For 11 crystals of two elements I calculated the density and mean nearest-neighbour distance with SevenNet-0, running the calculations in SevenNet. The results are in the table that follows. I did not calculate the mean atomic mass. It comes directly from the chemical formula.

```
crystal  structure  density (g/cm³)  mean atomic mass (u)  mean nearest-neighbour distance (Å)
MgO         P6_3mc            2.720                  20.2                                1.997
Sc2C     CdI2 type            3.138                  34.0                                2.284
Ti2P         P-62m            4.755                  42.2                                2.524
SiGe         P-3m1            3.805                  50.4                                2.413
ZrCu     CsCl type            7.330                  77.4                                2.834
CoRu2     fluorite           10.417                  87.0                                2.382
LaBr3       P6_3/m            4.868                  94.7                                3.107
TiAu     CsCl type           11.562                 122.4                                2.837
YbSe     rock salt            8.081                 126.0                                2.958
W5Ge3     P6_3/mcm           15.036                 142.1                                2.588
YHg      CsCl type            9.227                 144.7                                3.235
```

- As a tendency, the mean nearest-neighbour distance and the mean atomic mass rise together in this table.
- LaBr3 and W5Ge3 go against this: with 3.107 Å against 2.588 Å, LaBr3 has the larger mean nearest-neighbour distance, while its mean atomic mass (94.7 u) is lower than that of W5Ge3 (142.1 u).
- The same kind of exception occurs with Ti2P and CoRu2. Although Ti2P has a larger mean nearest-neighbour distance (2.524 Å, versus 2.382 Å for CoRu2), its mean atomic mass is lower, namely 42.2 u versus 87.0 u.
- The largest mean nearest-neighbour distance in the table belongs to YHg, at 3.235 Å, and the smallest to MgO, at 1.997 Å.